The table lists mean nearest-neighbour distance, minimum direct gap and density for 14 crystals that contain arsenic, all computed with LDA in SIESTA.

```
crystal,structure,mean nearest-neighbour distance (Å),minimum direct gap (eV),density (g/cm³)
Al3Ga2AsP4,R3m,2.36,1.610,3.38
AsNO,Cc,1.77,2.962,4.06
B3AsPN,P3m1,1.80,0.410,4.10
Ga3As2P,I-4m2,2.40,0.943,5.02
B2AsP,P-4m2,1.99,1.428,4.23
CaZn2As2,P-3m1,2.58,0.548,5.40
CaAs2C,R-3m,2.06,0.514,2.98
Al2SbAs,P3m1,2.52,0.483,4.06
B2SbAs,P-4m2,2.14,1.028,5.79
AlGa2AsP2,Imm2,2.36,1.747,4.05
Mg2ZnAsP,P3m1,2.56,1.075,3.93
SrCdAsF,P4/nmm,2.59,1.038,6.27
AlBAsN,R3m,1.78,0.814,4.32
Ga4AsP3,Amm2,2.35,1.290,4.54
```

AsNO tops the table in minimum direct gap with 2.962 eV, while B3AsPN sits at the bottom with 0.410 eV. In this set, the minimum direct gap shows no clear trend with the density. Similar density does not mean similar minimum direct gap: B3AsPN and AlGa2AsP2 have 4.10 g/cm³ and 4.05 g/cm³, but 0.410 eV and 1.747 eV.